For 12 crystals of space group I-4 we list here the volume per atom and lattice parameter c, which were obtained from calculations with HISS, carried out in the unnamed plane-wave code.

| crystal | volume per atom (Å³) | c (Å) |
|---|---|---|
| CdCuAgGeTe4 | 30.161 | 12.276 |
| MgBePb2As4 | 25.558 | 11.955 |
| LiGa2AgSe4 | 23.899 | 10.853 |
| ZnCu2PbSe4 | 23.711 | 11.487 |
| MgCuAgSiSe4 | 23.503 | 11.355 |
| Cu2ZnSnSe4 | 23.145 | 11.356 |
| ZnAg2SnS4 | 22.977 | 10.845 |
| MgBeGe2As4 | 21.846 | 11.108 |
| ZnCuAgSnS4 | 21.395 | 11.027 |
| MgBeSi2As4 | 20.878 | 10.831 |
| Cu2ZnSnS4 | 19.951 | 10.819 |
| AlCu2BS4 | 16.235 | 9.769 |

The lattice parameter c and the volume per atom tend to go together: where the lattice parameter c is larger, the volume per atom is mostly larger as well. The tendency does not hold everywhere. Compared with LiGa2AgSe4, Cu2ZnSnSe4 has the larger lattice parameter c (11.356 Å against 10.853 Å) but a volume per atom that is smaller, 23.145 Å³ against 23.899 Å³. The lattice parameters c range from 9.769 Å for AlCu2BS4 up to 12.276 Å for CdCuAgGeTe4. Averaged over the 4 crystals that contain sulfur, the lattice parameter c comes to 10.615 Å, compared with 11.403 Å for the remainder.